## Table of mean nearest-neighbour distance and Fermi velocity for crystals of space group P3m1 that contain oxygen

The table lists the mean nearest-neighbour distance and Fermi velocity of 9 crystals of space group P3m1 that contain oxygen, calculated with PBEsol in VASP.

| crystal | mean nearest-neighbour distance (Å) | mean Fermi velocity (×10⁵ m/s) |
|---|---|---|
| AlCuO2 | 1.825 | 1.1 |
| LiCuO2 | 1.927 | 1.3 |
| CdCuO2 | 2.033 | 1.7 |
| InAgO2 | 2.103 | 1.3 |
| GaCuTeO | 2.156 | 4.4 |
| TiTeO | 2.258 | 2.0 |
| Tl2CO | 2.263 | 4.7 |
| YAuO2 | 2.293 | 4.0 |
| InAgTeO | 2.356 | 4.5 |

- InAgTeO has the largest mean nearest-neighbour distance (2.356 Å) and AlCuO2 the smallest mean nearest-neighbour distance (1.825 Å).
- In most cases, the larger the mean nearest-neighbour distance, the higher the Fermi velocity.
- Exceptions exist. One is InAgO2, whose mean nearest-neighbour distance of 2.103 Å is larger than the 2.033 Å of CdCuO2, while its Fermi velocity of 1.3 ×10⁵ m/s is lower than the 1.7 ×10⁵ m/s of CdCuO2.
- For TiTeO and Tl2CO, the mean nearest-neighbour distance is almost the same, 2.258 Å and 2.263 Å, whereas the Fermi velocity is clearly different, 2.0 ×10⁵ m/s and 4.7 ×10⁵ m/s.